**Arsenic-doped crystals: maximum atomic spin moment and distance to the site's neighbours**

This table lists maximum atomic spin moment and distance to the site's neighbours for 8 arsenic-doped crystals, all calculated with PBEsol in GPAW.

| crystal | crystal structure | defect | max. spin moment of an atom (μB) | mean distance to neighbours (Å) |
|---|---|---|---|---|
| Cs2TiPCl | P-6m2 | As-doped, cell of 35 atoms | 1.08 | 2.5570 |
| Al4Te2SeS | – | As-doped, sheet, cell of 32 atoms | 0.16 | 2.4703 |
| GaSe | – | As-doped, sheet, cell of 36 atoms | 0.16 | 2.4123 |
| Na14Mn2O9 | P-3 | As-doped, cell of 25 atoms | 3.71 | 2.7623 |
| C | – | As-doped, sheet, cell of 32 atoms | 0.05 | 1.8930 |
| GeP | – | As-doped, sheet, cell of 36 atoms | 0.07 | 2.4485 |
| BaCa2S3 | P-3m1 | As-doped, cell of 24 atoms | 0.25 | 2.9441 |
| GaS | – | As-doped, sheet, cell of 36 atoms | 0.17 | 2.3953 |

The range of maximum atomic spin moment runs from 0.05 μB for As-doped C up to 3.71 μB for As-doped Na14Mn2O9. There's a general trend here: the larger the maximum atomic spin moment, the larger the distance to the site's neighbours, more or less. As-doped GaS and As-doped GeP don't follow the trend. The maximum atomic spin moment of As-doped GaS is 0.17 μB, that of As-doped GeP 0.07 μB, yet As-doped GaS has the smaller distance to the site's neighbours: 2.3953 Å against 2.4485 Å.